The table below lists volume per atom, density and formation energy for 14 crystals of space group C2/c that contain oxygen, calculated with MACE-MPA-0 in MACE 0.3.16. Unlike the other columns, mean atomic mass follows from the formula and was not calculated.

```
crystal,volume per atom (Å³),density (g/cm³),mean atomic mass (u),formation energy (eV/atom)
NaMgBO3,10.38,2.828,17.7,-2.55
NaScSi2O6,11.85,3.085,22.0,-3.06
NaAlSi2O6,10.48,3.202,20.2,-2.90
Al2SiO5,8.70,3.865,20.3,-3.00
Y2Ge2O7,14.49,4.533,39.6,-2.77
ScNbO4,11.46,4.874,33.6,-3.14
YNbO4,12.87,5.288,41.0,-3.27
LaNbO4,14.42,5.678,49.3,-3.28
Sr2ScTaO6,13.49,6.118,49.7,-3.37
LiBiO3,14.05,6.237,52.8,-1.34
LiTaO3,12.49,6.273,47.2,-2.83
Li2PbO3,11.28,6.603,44.8,-1.58
NaBiO2,15.96,6.867,66.0,-1.52
Ru2O3,10.64,7.809,50.0,-0.89
```

Of all entries, NaBiO2 has the largest volume per atom, at 15.96 Å³. Al2SiO5 has the smallest, at 8.70 Å³. Volume per atom tends to follow mean atomic mass: the entries with a higher mean atomic mass mostly show a larger volume per atom. Ru2O3 goes against this: its mean atomic mass is higher than that of Y2Ge2O7 (50.0 u against 39.6 u), yet its volume per atom is smaller (10.64 Å³ against 14.49 Å³). The 3 crystals that contain silicon have a mean volume per atom of 10.34 Å³, the rest a mean of 12.87 Å³.